**A table of electron affinity, minimum direct gap and ionisation energy for single layers**

For 11 single layers we calculated the electron affinity, minimum direct gap and ionisation energy with RPBE, using GPAW, and the results are collected in the table below. The crystal structures had been relaxed beforehand with PBE.

```
crystal    electron affinity (eV)  minimum direct gap (eV)  ionisation energy (eV)
InI                         2.371                      2.3                     4.7
InBr                        2.311                      2.6                     4.9
InCl                        2.134                      2.9                     5.1
As2Se3                      4.389                      0.9                     5.1
Sb2Se3                      4.314                      0.9                     5.1
GaP                         3.937                      2.2                     5.2
Zr2TeSeS2                   5.272                      0.3                     5.5
Bi2Se3                      4.374                      1.3                     5.6
As2SeS2                     3.617                      2.2                     5.6
ZrSeS                       5.067                      1.4                     5.9
ZrSnSe2S2                   5.598                      0.4                     5.9
```

- Across the table, the electron affinity ranges from 2.134 eV for InCl to 5.598 eV for ZrSnSe2S2.
- The minimum direct gap tends to run against the electron affinity, being smaller for most crystals whose electron affinity is larger.
- A counterexample is ZrSeS, whose electron affinity (5.067 eV) is larger than that of Sb2Se3 (4.314 eV) but whose minimum direct gap (1.4 eV) is larger than the value for Sb2Se3 (0.9 eV).
- For the 3 crystals that contain indium, the mean electron affinity comes to 2.272 eV, and for the rest it comes to 4.571 eV.